**Mean nearest-neighbour distance, density of states near the Fermi level and work function of films with (111) faces, calculated values**

We report the mean nearest-neighbour distance, density of states near the Fermi level and work function of 8 films with (111) faces. Each value was calculated with PBEsol, as implemented in GPAW 26.7.0.

```
crystal      crystal structure                     film  mean nearest-neighbour distance (Å)  DOS within 0.2 eV of the Fermi level (states/eV per atom)  work function (eV)
Pt(111)                    fcc                    9.0 Å                               2.7614                                                        1.8               5.794
NbCo3(111)          Cu3Au type                   12.4 Å                               2.4937                                                        1.4               4.995
YGa3(111)           Cu3Au type                   12.2 Å                               2.8927                                                        0.4               3.954
SnSb2(111)                   –   8 Å, Sb at the surface                               3.2996                                                        0.6               4.551
Pd(111)                    fcc                    6.7 Å                               2.7409                                                        2.4               5.397
In2Cu3(111)                  –  10 Å, In at the surface                               2.5296                                                        0.3               3.266
CuAg(111)                    –   9 Å, Cu at the surface                               2.6433                                                        0.3               4.611
LuGa3(111)          Cu3Au type                   12.0 Å                               2.8646                                                        0.4               4.155
```

A higher density of states near the Fermi level is, in most cases, accompanied by a larger work function. The trend does not hold for YGa3(111) and CuAg(111). Although the density of states near the Fermi level of YGa3(111) is higher (0.4 states/eV per atom compared with 0.3 states/eV per atom), its work function is smaller, at 3.954 eV against 4.611 eV. The work function spans from 3.266 eV for In2Cu3(111) to 5.794 eV for Pt(111).